## Computed values of density of states near the Fermi level and mean nearest-neighbour distance for crystals of space group R-3m that contain iridium

Listed here are 8 crystals of space group R-3m that contain iridium together with their density of states near the Fermi level and mean nearest-neighbour distance, each value having been calculated at the r2SCAN level in VASP 6.6.1.

| crystal | DOS within 0.2 eV of the Fermi level (states/eV per atom) | mean nearest-neighbour distance (Å) |
|---|---|---|
| PdIr | 1.20 | 2.7042 |
| CdIr4 | 0.88 | 2.7108 |
| IrRu | 0.88 | 2.6996 |
| V2Ir3Ru3 | 0.77 | 2.6827 |
| Al4CoIr2 | 0.52 | 2.5027 |
| AlCu6Ir | 0.49 | 2.4841 |
| Al3Ir | 0.37 | 2.6227 |
| RbIrS2 | 0.30 | 2.5811 |

- A higher density of states near the Fermi level is usually accompanied by a larger mean nearest-neighbour distance in this table.
- Not every pair follows the trend. Al4CoIr2, whose density of states near the Fermi level is higher than that of Al3Ir (0.52 states/eV per atom versus 0.37 states/eV per atom), has a mean nearest-neighbour distance of 2.5027 Å, which is smaller than the 2.6227 Å found for Al3Ir.
- AlCu6Ir and RbIrS2 also run against the tendency: the density of states near the Fermi level is higher for AlCu6Ir, at 0.49 states/eV per atom compared with 0.30 states/eV per atom, while the mean nearest-neighbour distance of AlCu6Ir, 2.4841 Å, is smaller than that of RbIrS2, 2.5811 Å.
- Of all the entries, CdIr4 shows the largest mean nearest-neighbour distance (2.7108 Å) and AlCu6Ir the smallest (2.4841 Å).